## Films with (100) faces: calculated work function and density of states near the Fermi level

The table lists the work function and density of states near the Fermi level of 10 films with (100) faces, calculated with PBE in CP2K. Before these calculations, the structures had been relaxed using PBEsol.

```
crystal         crystal structure                    film  work function (eV)  DOS within 0.2 eV of the Fermi level (states/eV per atom)
TiGa3(100)                      –  8 Å, Ga at the surface                 4.3                                                       0.72
Fe2PdPt(100)               I4/mmm                   5.7 Å                 4.7                                                       0.87
VWMoSi6(100)                 Fmm2                   6.7 Å                 4.3                                                       0.86
HfTiN(100)                 Pmn2_1                   4.7 Å                 3.4                                                       1.00
SrNiCuAs2(100)              I-4m2                   6.2 Å                 3.8                                                       0.56
NbAl2Ru(100)                I-4m2                   3.9 Å                 3.9                                                       0.94
CaCO(100)                    I4mm                   9.0 Å                 2.6                                                       0.55
NiPdGe(100)                Pmn2_1                   5.8 Å                 4.6                                                       0.62
YCo2Ge2(100)               I4/mmm                   3.9 Å                 4.0                                                       0.94
CoMoGe2(100)                 P2_1                   9.6 Å                 4.6                                                       0.76
```

Of the crystals listed, Fe2PdPt(100) has the largest work function (4.7 eV) and CaCO(100) the smallest (2.6 eV). The work function and the density of states near the Fermi level do not appear to be related in any consistent way here.